Below you will find 11 crystals of space group C2. Their band gaps were computed with PBE+D3 in CP2K. We did not relax the structures with the same method. They had already been relaxed with PBE. Unlike the other columns, the mean atomic mass is taken from the formula and not from the calculations.

```
crystal,band gap (eV),mean atomic mass (u)
Si3GeO8,4.67,23.74
Si3SnO8,3.50,27.58
Al10Ga2C3,0.00,29.69
SiGe3O8,3.63,31.16
BaCuB2O5,2.02,33.61
SnSiO4,2.82,35.13
SiGe3Sn2N8,1.17,42.53
Al4Ga8C3,0.00,46.78
Na2BiSbO4,1.18,55.09
Al2Ga2Sb3As,0.31,79.20
GaInAs2,0.00,83.60
```

The mean band gap is 2.97 eV for the 6 crystals that contain oxygen and 0.30 eV for all others. On the whole, a higher mean atomic mass goes with a smaller band gap in this table. Expect some exceptions. The tendency does not hold for Na2BiSbO4 and Al10Ga2C3. The mean atomic mass of Na2BiSbO4 is 55.09 u and that of Al10Ga2C3 is 29.69 u, but the band gap of Na2BiSbO4 (1.18 eV) is larger than that of Al10Ga2C3 (0.00 eV). Keep in mind that PBE+D3 usually gives band gaps that are smaller than the measured values. These results say nothing about whether each crystal can be made. A few of them exist only on paper.